# Table of ionisation energy, minimum direct gap and electron affinity for films that contain tellurium

This table gives ionisation energy, minimum direct gap and electron affinity for 7 films that contain tellurium. They were computed in GPAW 26.7.0 at the HSE06@PBE level. Geometries were taken from a prior relaxation with LDA.

```
crystal	crystal structure	film	ionisation energy (eV)	minimum direct gap (eV)	electron affinity (eV)
MgCdTe2(11-20)	P3m1	4.5 Å	6.2	3.39	2.85
Zn2TeSe(11-20)	P3m1	8.2 Å	6.0	2.89	3.10
ZnTe(110)	zinc blende	8.5 Å	5.6	2.86	2.87
Zn2CdHg2Te5(010)	Cm	4.4 Å	5.6	2.55	3.00
Zr2TeSO2(100)	P2_1	17.4 Å	5.8	2.39	3.66
CdTe(110)	zinc blende	11.3 Å	5.6	2.10	3.50
AgInTe2(110)	I-42d	6.7 Å	5.6	1.59	4.33
```

The largest minimum direct gap in the table belongs to MgCdTe2(11-20), at 3.39 eV, and the smallest to AgInTe2(110), at 1.59 eV. A larger electron affinity is, as a rule, accompanied by a smaller minimum direct gap. Zn2TeSe(11-20) and ZnTe(110) go against this tendency. The electron affinity of Zn2TeSe(11-20) is larger (3.10 eV against 2.87 eV), yet its minimum direct gap is larger: 2.89 eV against 2.86 eV.